For this exercise we took 14 crystals that contain lead and calculated their minimum direct gaps with rSCAN, using GPAW. The results are in the table. We did not relax the structures in this step. They had already been relaxed with rev-vdW-DF2. Unlike the other columns, the mean atomic mass needed no calculation. We worked it out from the formula.

```json
[
  {"crystal": "CdPbS2 (P3m1)", "mean atomic mass (u)": 95.93, "minimum direct gap (eV)": 1.81},
  {"crystal": "Pb2SeS (P4/mmm)", "mean atomic mass (u)": 131.36, "minimum direct gap (eV)": 0.47},
  {"crystal": "GePbP2 (R3m)", "mean atomic mass (u)": 85.44, "minimum direct gap (eV)": 0.56},
  {"crystal": "ZrPbCO (P3m1)", "mean atomic mass (u)": 81.61, "minimum direct gap (eV)": 0.54},
  {"crystal": "Pb2SeS (R-3m)", "mean atomic mass (u)": 131.36, "minimum direct gap (eV)": 0.60},
  {"crystal": "GePbO2 (Cm)", "mean atomic mass (u)": 77.96, "minimum direct gap (eV)": 1.77},
  {"crystal": "PbBr2 (Cmce)", "mean atomic mass (u)": 122.34, "minimum direct gap (eV)": 2.91},
  {"crystal": "BePbS2 (P3m1)", "mean atomic mass (u)": 70.08, "minimum direct gap (eV)": 1.72},
  {"crystal": "ZnPbS2 (P3m1)", "mean atomic mass (u)": 84.17, "minimum direct gap (eV)": 1.88},
  {"crystal": "PbI2 (Cmce)", "mean atomic mass (u)": 153.67, "minimum direct gap (eV)": 2.60},
  {"crystal": "Pb2SeS (Amm2)", "mean atomic mass (u)": 131.36, "minimum direct gap (eV)": 1.20},
  {"crystal": "Pb4Te2SeS (Pm)", "mean atomic mass (u)": 149.38, "minimum direct gap (eV)": 0.62},
  {"crystal": "Pb4Se3S (Pmm2)", "mean atomic mass (u)": 137.22, "minimum direct gap (eV)": 0.54},
  {"crystal": "PbIBr (R3m)", "mean atomic mass (u)": 138.00, "minimum direct gap (eV)": 2.75}
]
```

The minimum direct gap was largest for PbBr2 at 2.91 eV and smallest for Pb2SeS (P4/mmm) at 0.47 eV. We looked for a trend between the mean atomic mass and the minimum direct gap and did not find one in this table. Among the crystals, 5 contain selenium. Their mean minimum direct gap was 0.69 eV, while the others had a mean minimum direct gap of 1.84 eV.